# Crystals that contain manganese compared by net spin moments per atom

This table holds net spin moments per atom for 13 crystals that contain manganese. The values come from vdW-DF-cx calculations run in SIESTA 5.4.2. All structures used here come from a prior relaxation with PBEsol. The mean atomic mass is fixed by the chemical formula rather than computed.

| crystal | mean atomic mass (u) | net moment per atom (μB) |
|---|---|---|
| Mn2GaNi4Pb (R-3m) | 77.7 | 1.011 |
| MnPtTe2 (Pmma) | 126.3 | 0.809 |
| MnFeCo2Ni4 (Pmm2) | 57.9 | 1.337 |
| MnCoIr (Imma) | 102.0 | 1.692 |
| MnGaCo2 (Heusler) | 60.6 | 1.019 |
| Mn2GaCdNi4 (R-3m) | 65.8 | 1.036 |
| Li2Mn3CuO8 (R3m) | 26.4 | 0.571 |
| MnCoPt6 (P4mm) | 160.5 | 0.000 |
| MnCuSb (I-4m2) | 80.1 | 0.000 |
| La2MnZnO6 (R-3) | 49.4 | 0.300 |
| MnCoSb (I-4m2) | 78.5 | 0.000 |
| MnNiSb (I-4m2) | 78.5 | 0.000 |
| CaLa2MnO6 (R-3) | 46.9 | 0.300 |

The net spin moments per atom do not follow the mean atomic masses in any recognisable pattern. Of the crystals in the table, 3 contain antimony. Their mean net spin moment per atom is 0.000 μB, and that of the others is 0.807 μB.